# Films with (010) faces and their surface energy and mean nearest-neighbour distance

For 9 films with (010) faces, the surface energy and mean nearest-neighbour distance were calculated with PET-OMat-S, using UPET 0.3.1. The results are given in the following table.

| crystal | crystal structure | film | surface energy (J/m²) | mean nearest-neighbour distance (Å) |
|---|---|---|---|---|
| TaW2(010) | Fmmm | 9.2 Å | 2.94 | 2.7289 |
| ZnPd2(010) | Pnma | 4.2 Å | 1.29 | 2.5879 |
| PtGe2(010) | Pnnm | 9.4 Å | 0.92 | 2.5173 |
| AlGaSbAs(010) | Cm | 4.2 Å | 0.42 | 2.4813 |
| TaNbP2(010) | Cm | 8.3 Å | 2.64 | 2.4774 |
| CoNiCu(010) | Imm2 | 5.4 Å | 2.20 | 2.4701 |
| GaInAsP(010) | Cm | 10.3 Å | 0.54 | 2.4515 |
| NiPdSiGe(010) | Pmc2_1 | 12.1 Å | 1.29 | 2.3773 |
| Ta2SeC(010) | Imm2 | 8.1 Å | 1.72 | 2.2927 |

The values in the table gave no indication that the surface energy depended on the mean nearest-neighbour distance in a systematic way. Of the crystals in the table, TaW2(010) had the highest surface energy, at 2.94 J/m², and AlGaSbAs(010) the lowest, at 0.42 J/m².